# Calculated minimum direct gap, electron affinity and ionisation energy of films that contain silicon

Below are the minimum direct gap, electron affinity and ionisation energy of 8 films that contain silicon, each obtained from an r2SCAN calculation in GPAW.

```
crystal         crystal structure             film  minimum direct gap (eV)  electron affinity (eV)  ionisation energy (eV)
SnSiO4(100)               P-42_1m            6.8 Å                     2.81                   5.204                    8.01
CdSiTeC(11-20)                R3m            7.8 Å                     0.92                   4.317                    5.22
ZnSiAsP(010)                   Cc            3.9 Å                     1.56                   4.316                    5.85
SiGeO4(110)                C222_1            5.0 Å                     5.19                   3.665                    8.78
Si3N4(0001)                P6_3/m            5.9 Å                     2.84                   3.505                    6.34
SiO2(110)                  rutile           11.9 Å                     4.93                   3.393                    8.32
SiGe2(101)               I4_1/amd  7.7 Å, H-capped                     1.60                   3.183                    4.69
Si3Ge(100)                 Pmn2_1  5.9 Å, H-capped                     2.76                   2.860                    5.31
```

SiGe2(101) sits at the bottom in ionisation energy with 4.69 eV. SiGeO4(110) sits at the top with 8.78 eV. Where the minimum direct gap is larger, the ionisation energy is usually higher too. Si3N4(0001) runs against this: its minimum direct gap is larger than that of SnSiO4(100) (2.84 eV against 2.81 eV), yet its ionisation energy is lower (6.34 eV against 8.01 eV). Averaged over the 3 crystals that contain oxygen, the ionisation energy is 8.37 eV. Averaged over the others, it is 5.48 eV. Although SnSiO4(100) and Si3N4(0001) are close in minimum direct gap (2.81 eV and 2.84 eV), the ionisation energy of SnSiO4(100) is 8.01 eV and that of Si3N4(0001) is 6.34 eV.